# Computed Young's modulus, lattice parameter a and bulk modulus: crystals of the Cu3Au type

Below are Young's modulus, lattice parameter a and bulk modulus of 18 crystals of the Cu3Au type. All values were calculated with MACE-MPA-0 in MACE.

```
crystal,Young's modulus (GPa),a (Å),bulk modulus (GPa)
NiIr3,426.66,3.807,341.4
Rh3Mo,421.30,3.862,294.0
NiW3,205.66,3.881,286.3
Co3Tc,285.14,3.589,207.5
Pt3Sn,138.66,4.058,205.2
NbNi3,199.56,3.695,199.2
Pd3Pt,151.70,3.951,174.9
LiPt3,203.02,3.861,171.9
AlCo3,140.32,3.566,163.0
ZnNi3,177.67,3.580,161.7
NiAu3,94.91,4.029,138.4
Ti3Au,56.54,4.068,136.7
TaCu3,66.50,3.821,128.0
AgPd3,116.20,3.999,127.7
Cu3Ag,113.24,3.787,117.5
HfAl3,171.32,4.073,116.3
CoAg3,95.29,4.040,100.1
LiCd3,40.29,4.354,36.4
```

The Young's modulus is highest for NiIr3, at 426.66 GPa, and lowest for LiCd3, at 40.29 GPa. The Young's modulus and the bulk modulus tend to rise together: a higher Young's modulus mostly comes with a higher bulk modulus. Compare HfAl3 and NiAu3: the Young's modulus is higher for HfAl3 (171.32 GPa, against 94.91 GPa), but the bulk modulus is lower (116.3 GPa, against 138.4 GPa).